This table lists the density of states near the Fermi level, density and volume per atom of 11 crystals that contain tantalum. The values were calculated with r2SCAN in VASP 6.6.1.

| crystal | structure | DOS within 0.2 eV of the Fermi level (states/eV per atom) | density (g/cm³) | volume per atom (Å³) |
|---|---|---|---|---|
| TaCr2CN2 | Amm2 | 0.227 | 9.9 | 9.1 |
| Ta3NbC5 | Cm | 0.350 | 10.6 | 12.1 |
| TaCr2CN2 | P3m1 | 0.353 | 9.8 | 9.2 |
| Ta2Se3 | P2_1/m | 0.397 | 9.8 | 20.4 |
| TaNbN2 | Pmmn | 0.404 | 11.7 | 10.7 |
| Ta4Ru2N3 | C2/m | 0.560 | 14.0 | 12.8 |
| TaVPC | P-6m2 | 0.561 | 7.4 | 15.4 |
| TaAgW3 | Cm | 0.618 | 16.9 | 16.5 |
| TaCo2Ir | P4/mmm | 0.632 | 15.8 | 12.9 |
| TaCo3Ru3W | P4mm | 0.779 | 13.5 | 13.0 |
| Na2TaBr6 | Fm-3m | 0.889 | 4.3 | 30.6 |

Na2TaBr6 has a density of states near the Fermi level of 0.889 states/eV per atom. This is the highest density of states near the Fermi level in the table. TaCr2CN2 (Amm2) has the lowest density of states near the Fermi level, at 0.227 states/eV per atom. When the density of states near the Fermi level is higher, the volume per atom is usually larger too. The trend does not hold for TaCo2Ir and Ta2Se3. TaCo2Ir has a density of states near the Fermi level of 0.632 states/eV per atom, while Ta2Se3 has 0.397 states/eV per atom. However, TaCo2Ir has a volume per atom of 12.9 Å³, which is smaller than the 20.4 Å³ of Ta2Se3. In density of states near the Fermi level, Ta2Se3 and TaNbN2 are very close, at 0.397 states/eV per atom and 0.404 states/eV per atom. In volume per atom, they are far apart, at 20.4 Å³ and 10.7 Å³.